## Bismuth-doped crystals: change in volume per atom and substitution energy

Here we have calculated the change in volume per atom and substitution energy for 8 bismuth-doped crystals, using PBEsol as the method and VASP as the program, and collected the results in a table.

\begin{tabular}{lrrrr}
\hline
crystal & crystal structure & defect & change in volume (\%) & substitution energy (eV) \\
\hline
GaAs & zinc blende & Bi-doped, cell of 32 atoms & 2.1 & 1.11 \\
ZnSiAs2 & I-42d & Bi-doped, cell of 32 atoms & 3.1 & 1.54 \\
Si3Ge & R3 & Bi-doped, cell of 24 atoms & 2.7 & 1.42 \\
TaNbN2 & P-6m2 & Bi-doped, cell of 48 atoms & 1.7 & 6.93 \\
CaY2Te2Se2 & P2/m & Bi-doped, cell of 28 atoms & 1.9 & 3.30 \\
ZnTe & zinc blende & Bi-doped, cell of 32 atoms & 0.3 & 1.83 \\
ZrC & rock salt & Bi-doped, cell of 32 atoms & 1.8 & 7.47 \\
SiGe4Sn3 & Cm & Bi-doped, cell of 32 atoms & 1.0 & 0.59 \\
\hline
\end{tabular}

Reading down the column, we find that the substitution energy is highest for Bi-doped ZrC, at 7.47 eV, and lowest for Bi-doped SiGe4Sn3, at 0.59 eV. Sorting the table by change in volume per atom leaves the values of substitution energy in no recognisable order, so the two appear unrelated in this set.